# Calculated degree of spin polarisation near the Fermi level, maximum atomic spin moment and elastic constant C12 for crystals that contain nickel

Calculated with PBEsol in Quantum ESPRESSO 7.5, the degree of spin polarisation near the Fermi level, maximum atomic spin moment and elastic constant C12 of 6 crystals that contain nickel are collected in the table below.

| crystal | structure | degree of spin polarisation (%) | max. spin moment of an atom (μB) | C12 (GPa) |
|---|---|---|---|---|
| NiCu | P4/mmm | 61.9 | 0.7 | 107.61 |
| VNiAs | half-Heusler | 71.8 | 1.5 | 136.53 |
| CoNiSi | half-Heusler | 64.9 | 1.2 | 164.10 |
| FeNi2Sb | Heusler | 61.7 | 2.8 | 171.83 |
| ZnNi3 | Cu3Au type | 44.4 | 0.5 | 175.62 |
| ZnNiPt2 | P4/mmm | 0.3 | 0.3 | 192.65 |

Crystals with a higher elastic constant C12 mostly have a lower degree of spin polarisation near the Fermi level. VNiAs and NiCu run against this tendency: VNiAs has the higher elastic constant C12 (136.53 GPa against 107.61 GPa), yet its degree of spin polarisation near the Fermi level is higher, 71.8 % against 61.9 %. ZnNiPt2 has the highest elastic constant C12, 192.65 GPa, while NiCu has the lowest, 107.61 GPa.